# Point defects in crystals that contain sulfur: distance to the site's neighbours and change in volume per atom

For 17 point defects in crystals that contain sulfur, we calculated the distance to the site's neighbours and change in volume per atom with SevenNet-0+D3(BJ), using SevenNet 0.13.0. The results are collected in the table below.

```
crystal     crystal structure                                                                 defect  mean distance to neighbours (Å)  change in volume (%)
HfSnSe2S2                P3m1                                              F-doped, cell of 24 atoms                            2.294                -3.555
BiSb3Te4S2                R3m                                              N-doped, cell of 30 atoms                            2.318                -1.986
Sn2SeS3                  P3m1                                                                  25% P                            2.616                -1.799
ZrHfS4                  P-3m1                                             Ti-doped, cell of 54 atoms                            2.456                -0.989
Ga8Te4Se3S               P3m1                                                               12.5% Zn                            2.551                -0.886
Ga4TeSe2S                P2/m                                                               12.5% Cl                            2.518                -0.792
GaS                  P6_3/mmc  Cd-doped, −2.25% biaxial strain in the (0001) plane, cell of 32 atoms                            2.476                 0.068
Cd6Se5S                    Cm                                                                 20% Cl                            2.740                 0.270
Zn2SeS                  P-4m2                      12.5% Al, +0.5% biaxial strain in the (001) plane                            2.357                 0.315
TiSn2Se2S4                 Cm                                                               16.7% Cl                            2.638                 0.850
NaH3SO5                    Cc                                                                  10% N                            1.037                 1.366
MoS2                 P6_3/mmc   Fe-doped, +2.4% biaxial strain in the (0001) plane, cell of 24 atoms                            2.344                 1.545
HfSn2S6                  C2/m                                             Br-doped, cell of 27 atoms                            2.819                 1.582
SrS                 rock salt                                              I-doped, cell of 32 atoms                            3.194                 1.965
ZrHf3Se5S3                 Cm                                              I-doped, cell of 24 atoms                            2.903                 2.425
Rb2S             antifluorite                                                                12.5% I                            3.669                 4.294
HfS2                CdI2 type                                             Bi-doped, cell of 27 atoms                            3.000                 6.518
```

As a rule, the distance to the site's neighbours tends to be larger where the change in volume per atom is larger. Compare NaH3SO5 with 10% N and Sn2SeS3 with 25% P: NaH3SO5 with 10% N has a larger change in volume per atom, 1.366 % against -1.799 %, and still its distance to the site's neighbours of 1.037 Å is smaller than the 2.616 Å of Sn2SeS3 with 25% P.

Comparing Fe-doped MoS2 with Ga8Te4Se3S with 12.5% Zn gives another case of this kind. The change in volume per atom is larger for Fe-doped MoS2, 1.545 % against -0.886 % for Ga8Te4Se3S with 12.5% Zn, but the distance to the site's neighbours of Fe-doped MoS2, at 2.344 Å, is smaller than the 2.551 Å found for Ga8Te4Se3S with 12.5% Zn. The distance to the site's neighbours ranges from 1.037 Å for NaH3SO5 with 10% N to 3.669 Å for Rb2S with 12.5% I.